Below: electron affinity, mean nearest-neighbour distance, ionisation energy and surface energy for 10 films that contain selenium, as calculated with PBEsol in the unnamed code.

| crystal | crystal structure | film | electron affinity (eV) | mean nearest-neighbour distance (Å) | ionisation energy (eV) | surface energy (J/m²) |
|---|---|---|---|---|---|---|
| SrAgBiSe3(010) | P2_1/m | 6.3 Å | 3.83 | 2.708 | 4.747 | 0.62 |
| Zn2SeS(010) | Cm | 9.7 Å | 3.75 | 2.313 | 5.824 | 0.46 |
| CdSn4Se5(100) | I4/m | 18.6 Å | 4.00 | 2.786 | 4.172 | 0.38 |
| ZnHgSeS(11-20) | P3m1 | 4.0 Å | 3.85 | 2.347 | 5.858 | 0.19 |
| SnPb2Se3(11-20) | P-3m1 | 8.5 Å | 3.74 | 2.806 | 4.473 | 0.35 |
| Cd3SeS2(100) | Imm2 | 8.4 Å | 4.34 | 2.490 | 5.898 | 0.39 |
| RuTeSe(010) | Pmn2_1 | 18.5 Å | 4.61 | 2.478 | 4.630 | 1.23 |
| Zn2Hg3Te4Se(11-20) | R3m | 6.6 Å | 4.02 | 2.620 | 5.117 | 0.19 |
| PbSe(110) | rock salt | 17.5 Å | 4.06 | 2.909 | 4.687 | 0.42 |
| SnSe(001) | rock salt | 14.9 Å | 4.00 | 2.840 | 4.059 | 0.26 |

At the top of the range for electron affinity stood RuTeSe(010) with 4.61 eV, and at the bottom stood SnPb2Se3(11-20) with 3.74 eV. The surface energy and the electron affinity did not follow each other in any clear way here.